The band gap, effective electron mass, Young's modulus and bulk modulus of 6 crystals that contain silicon were calculated with r2SCAN+D3(BJ) in GPAW and are listed below.

| crystal | structure | band gap (eV) | electron mass (mₑ) | Young's modulus (GPa) | bulk modulus (GPa) |
|---|---|---|---|---|---|
| SiBiTe3 | P-31m | 0.942 | 0.25 | 32.2 | 23.07 |
| Si3GeS8 | I-42m | 1.598 | 0.59 | 53.7 | 36.96 |
| SiS2 | P4_2/nmc | 1.932 | 0.39 | 56.3 | 38.15 |
| SiGeS4 | I4_1/a | 1.446 | 0.39 | 51.2 | 35.92 |
| SiGeBi2Te6 | P31m | 0.762 | 0.21 | 32.5 | 23.17 |
| SiGe3S8 | I-42m | 1.465 | 0.34 | 49.7 | 35.28 |

Bulk modulus and effective electron mass mostly rise together: a higher bulk modulus usually means a larger effective electron mass. Counterexample: SiS2 and Si3GeS8. Bulk modulus: 38.15 GPa and 36.96 GPa. Effective electron mass: 0.39 mₑ and 0.59 mₑ. So SiS2 has the higher bulk modulus and yet the smaller effective electron mass.